**Table of distance to the site's neighbours, change in volume per atom and density of states near the Fermi level for point defects in crystals that contain titanium**

Listed below are 16 point defects in crystals that contain titanium with their distance to the site's neighbours, change in volume per atom and density of states near the Fermi level, all calculated in CP2K 2026.2 with PBE.

```
crystal     crystal structure                                           defect  mean distance to neighbours (Å)  change in volume (%)  DOS within 0.4 eV of the Fermi level (states/eV per atom)
Ti2PBr                  P-6m2   25% Se, +2% biaxial strain in the (0001) plane                           2.6967                  −2.4                                                        0.9
TiNbSi2Ge2                 C2                                            25% W                           2.7404                  −1.0                                                        0.4
TiTaNb2N4                P3m1  25% C, +1.5% biaxial strain in the (0001) plane                           2.1470                  −0.3                                                        0.3
Ti4Co7Ge6               Im-3m                       Fe-doped, cell of 34 atoms                           2.3940                  −0.1                                                        0.6
Zr3HfTi2N6               Amm2                                          16.7% O                           2.2930                   0.2                                                        0.4
ZrHf2TiN4                P2/m                                          6.25% O                           2.3536                   0.3                                                        0.4
Hf2Ti3N5                 R-3m                                          6.67% C                           2.2191                   0.5                                                        0.4
TiCoSi                  P-62m                                         11.1% Ge                           2.4985                   0.8                                                        0.8
ZrTi2NbSi4                 Pm                                         12.5% Ge                           2.6735                   1.1                                                        0.5
Ti6AlGaC2              P4/mmm                                         16.7% Mg                           2.1237                   1.7                                                        0.7
TiTaSi2                  R-3m                                           25% Zr                           2.6388                   1.9                                                        0.5
Ti5C2N3                I4/mmm                                           10% Hf                           2.1831                   2.5                                                        0.3
ZrTiN2                   R-3m                                           25% Pb                           2.4322                   5.7                                                        0.4
HfTi4N5                  R-3m                                            20% S                           2.5817                  10.5                                                        0.5
ZrTiRuN3                 P3m1                                          16.7% S                           2.7698                  12.2                                                        0.3
TiN                 rock salt                                            25% S                           2.2269                  14.9                                                        0.6
```

- The distance to the site's neighbours ranges from 2.1237 Å for Ti6AlGaC2 with 16.7% Mg to 2.7698 Å for ZrTiRuN3 with 16.7% S.
- The density of states near the Fermi level does not follow the distance to the site's neighbours in any clear way here.
- Crystals that contain silicon, 4 in number, average 2.6378 Å in distance to the site's neighbours. The remaining ones average 2.3684 Å.